Silicon-doped crystals compared by distance to the site's neighbours and change in volume per atom

Below are 10 silicon-doped crystals with their distance to the site's neighbours and change in volume per atom, as calculated using SevenNet 0.13.0 with SevenNet-l3i5.

\begin{tabular}{lrrrr}
\hline
crystal & crystal structure & defect & mean distance to neighbours (Å) & change in volume (\%) \\
\hline
Sb & R-3m & Si-doped, cell of 32 atoms & 3.0208 & -1.53 \\
Bi2SeO2 & I4/mmm & Si-doped, cell of 25 atoms & 2.7336 & 4.60 \\
GaBSb2 & P3m1 & Si-doped, cell of 72 atoms & 2.6089 & 1.29 \\
GaAlAs2 & Cm & Si-doped, cell of 32 atoms & 2.4242 & -0.47 \\
Al3Ga3As5P & P3m1 & Si-doped, cell of 48 atoms & 2.4153 & -0.01 \\
Al3GaO6 & R3 & Si-doped, cell of 40 atoms & 1.8638 & -1.48 \\
AlIn3N4 & P3m1 & Si-doped, cell of 32 atoms & 1.8617 & -0.14 \\
TiO2 & P4\_2/mnm & Si-doped, cell of 24 atoms & 1.8363 & -3.10 \\
WO3 & P4/nmm & Si-doped, cell of 32 atoms & 1.8027 & -3.33 \\
Al2GaB3N6 & P3m1 & Si-doped, cell of 48 atoms & 1.7985 & 1.68 \\
\hline
\end{tabular}

Distance to the site's neighbours ranges from 1.7985 Å for Si-doped Al2GaB3N6 up to 3.0208 Å for Si-doped Sb. No clear relation between distance to the site's neighbours and change in volume per atom shows up in this table.